## Table of formation energy and density of states near the Fermi level for crystals that contain barium

This table collects calculated formation energy and density of states near the Fermi level for 9 crystals that contain barium, obtained with PBE in GPAW. Unlike the other columns, the mean atomic mass comes directly from the formula, not from the calculations.

```
crystal      structure  formation energy (eV/atom)  mean atomic mass (u)  DOS within 0.2 eV of the Fermi level (states/eV per atom)
BaHfZn2         P4/mmm                       -0.04                 111.6                                                       0.66
BaSi2         I4_1/amd                       -0.33                  64.5                                                       0.33
BaHfGe          P4/nmm                       -0.40                 129.5                                                       1.24
BaLaAl2Ge2        Pmm2                       -0.54                  79.2                                                       0.41
BaYAs           I4/mmm                       -0.68                 100.4                                                       1.02
BaSrInBiSe6      F-43m                       -0.71                 102.3                                                       0.68
BaSbBr            Fmmm                       -1.26                 113.0                                                       0.65
Ba2TaPO6        P4/mmm                       -2.39                  58.3                                                       0.05
Ba2VMoO6        P4/mmm                       -2.50                  51.8                                                       0.39
```

Of all entries, BaHfGe has the highest density of states near the Fermi level, 1.24 states/eV per atom, and Ba2TaPO6 the lowest, 0.05 states/eV per atom. Most crystals with a higher density of states near the Fermi level also show a higher mean atomic mass, although the pattern is not strict. BaYAs has a higher density of states near the Fermi level than BaSbBr (1.02 states/eV per atom against 0.65 states/eV per atom), yet its mean atomic mass is lower: 100.4 u against 113.0 u.